### Films with (100) faces that contain sulfur and their surface energy, electron affinity and minimum direct gap

The surface energy, electron affinity and minimum direct gap were calculated for 14 films with (100) faces that contain sulfur. The method is PBEsol. The program is the unnamed code.

\begin{tabular}{lrrrrr}
\hline
crystal & crystal structure & film & surface energy (J/m²) & electron affinity (eV) & minimum direct gap (eV) \\
\hline
CaSO4(100) & Cmcm & 7.0 Å & 0.3 & 1.76 & 5.824 \\
HgSO4(100) & Pmn2\_1 & 9.8 Å & 0.3 & 6.13 & 1.883 \\
Cu2GeSe2S(100) & Cmc2\_1 & 5.8 Å & 0.3 & 4.45 & 0.950 \\
CdHgS2(100) & Pna2\_1 & 14.3 Å & 0.3 & 4.92 & 0.785 \\
ZnCd2S3(100) & C2 & 6.0 Å & 0.5 & 4.04 & 1.923 \\
PbSbS2Br(100) & C2/m & 13.7 Å & 0.2 & 4.31 & 0.989 \\
AlCu2BS4(100) & I-4 & 10.1 Å & 1.2 & 5.04 & 0.805 \\
TiCdCu2S4(100) & I-42m & 8.2 Å & 0.8 & 5.54 & 0.766 \\
Cu2SiS3(100) & Cmc2\_1 & 5.4 Å & 0.3 & 3.83 & 1.771 \\
ZrSO(100) & P4/nmm & 10.7 Å & 1.0 & 4.45 & 1.424 \\
GaInS2(100) & Pmn2\_1 & 5.7 Å & 0.7 & 4.81 & 0.803 \\
Cd3Hg2SeS4(100) & I-4m2 & 6.3 Å & 0.4 & 4.40 & 1.033 \\
Cd3SeS2(100) & Imm2 & 4.2 Å & 0.3 & 3.86 & 2.021 \\
Cu2GeS3(100) & Imm2 & 9.4 Å & 0.4 & 4.92 & 0.281 \\
\hline
\end{tabular}

The minimum direct gap is largest for CaSO4(100) (5.824 eV) and smallest for Cu2GeS3(100) (0.281 eV). Crystals with a larger minimum direct gap mostly have a smaller electron affinity. HgSO4(100) is an exception. Its minimum direct gap is larger than that of Cu2GeSe2S(100) (1.883 eV against 0.950 eV). But its electron affinity is larger: 6.13 eV against 4.45 eV.